### Band gap, density of states near the Fermi level, formation energy and maximum zone-centre phonon frequency without LO shift computed for a set of crystals that contain calcium

The table lists the band gap, density of states near the Fermi level, formation energy and maximum zone-centre phonon frequency without LO shift of 8 crystals that contain calcium, calculated with WC in SIESTA.

| crystal | structure | band gap (eV) | DOS within 0.2 eV of the Fermi level (states/eV per atom) | formation energy (eV/atom) | max. phonon at Γ, no LO shift (cm⁻¹) |
|---|---|---|---|---|---|
| CaLiGa | P-6m2 | 0.0 | 0.8 | -0.30 | 357.1 |
| CaLiSn | P-6m2 | 0.0 | 0.4 | -0.64 | 365.4 |
| CaIn2C2 | P2/m | 0.0 | 0.3 | 0.84 | 698.0 |
| CaCd2S3 | Cmmm | 0.0 | 0.2 | -0.85 | 317.6 |
| CaSi2 | CdI2 type | 0.0 | 0.2 | -0.45 | 433.1 |
| SrCaPI | P4/mmm | 0.0 | 0.1 | -1.36 | 209.6 |
| BaCa2PbSe | P4/mmm | 0.0 | 0.2 | -0.99 | 295.1 |
| CaAl2C2 | P2/m | 0.0 | 0.3 | 0.16 | 872.9 |

A higher formation energy generally went together with a higher maximum zone-centre phonon frequency without LO shift. One exception was CaLiGa: its formation energy was higher than that of CaLiSn (-0.30 eV/atom against -0.64 eV/atom), yet its maximum zone-centre phonon frequency without LO shift was lower (357.1 cm⁻¹ against 365.4 cm⁻¹). At 0.84 eV/atom, CaIn2C2 showed the highest formation energy of the table. SrCaPI showed the lowest formation energy, at -1.36 eV/atom.